Calculations with HISS in the unnamed code supplied the minimum optical phonon frequency, density of states near the Fermi level, maximum zone-centre phonon frequency without LO shift and lattice parameter c shown here for 8 crystals of the NiAs type.

| crystal | min. optical phonon at Γ (cm⁻¹) | DOS within 0.2 eV of the Fermi level (states/eV per atom) | max. phonon at Γ, no LO shift (cm⁻¹) | c (Å) |
|---|---|---|---|---|
| NbS | 160.5 | 0.468 | 399 | 6.59 |
| TiS | 266.6 | 0.336 | 356 | 6.43 |
| NbN | 185.9 | 0.113 | 723 | 5.54 |
| TiSi | 178.1 | 0.378 | 451 | 8.26 |
| TiGe | 168.1 | 0.243 | 326 | 6.30 |
| TiSn | 126.8 | 0.235 | 280 | 6.63 |
| NbTe | 120.5 | 0.561 | 208 | 7.33 |
| NbSe | 142.6 | 0.561 | 247 | 6.94 |

For TiSi 0.378 states/eV per atom, TiGe 0.243 states/eV per atom, TiSn 0.235 states/eV per atom, where one element moves down its group, the density of states near the Fermi level goes down at every step. Across the table, density of states near the Fermi level mostly increases along with lattice parameter c, so a larger lattice parameter c tends to mean a higher density of states near the Fermi level. TiSi and NbSe run against this tendency: TiSi has the larger lattice parameter c of the two (8.26 Å against 6.94 Å), yet its density of states near the Fermi level is lower (0.378 states/eV per atom against 0.561 states/eV per atom). Close in lattice parameter c, at 6.59 Å and 6.63 Å, the crystals NbS and TiSn still differ markedly in density of states near the Fermi level, with 0.468 states/eV per atom and 0.235 states/eV per atom.